### Calculated shear modulus, elastic constant C12, density of states near the Fermi level and lattice parameter c for crystals of space group P4/mmm

Here we look at 6 crystals of space group P4/mmm. For each one the table gives shear modulus, elastic constant C12, density of states near the Fermi level and lattice parameter c, calculated with rVV10 using the unnamed code.

```
crystal,shear modulus (GPa),C12 (GPa),DOS within 0.2 eV of the Fermi level (states/eV per atom),c (Å)
CdSnS2,29.0,54.6,0.180,5.7053
CdGeS2,36.5,54.8,0.070,5.5142
CdPbS2,28.9,55.1,0.145,5.7956
YInP2,37.8,56.3,0.397,5.7773
TiInP2,48.5,70.2,0.584,5.5651
Ba2TiRuO6,94.9,112.4,0.375,8.1253
```

Most crystals with a higher shear modulus also have a higher elastic constant C12. This is a tendency, not a strict rule. The tendency does not hold everywhere. Take CdSnS2 and CdPbS2. The shear modulus of CdSnS2 is 29.0 GPa and that of CdPbS2 is 28.9 GPa, so CdSnS2 has the higher shear modulus. Even so, the elastic constant C12 of CdSnS2 is lower than that of CdPbS2, 54.6 GPa compared with 55.1 GPa. The elastic constant C12 is highest for Ba2TiRuO6 (112.4 GPa) and lowest for CdSnS2 (54.6 GPa). Consider the series CdGeS2 54.8 GPa, CdSnS2 54.6 GPa, CdPbS2 55.1 GPa. Only one element changes, moving down a group, but the elastic constant C12 neither rises nor falls all the way.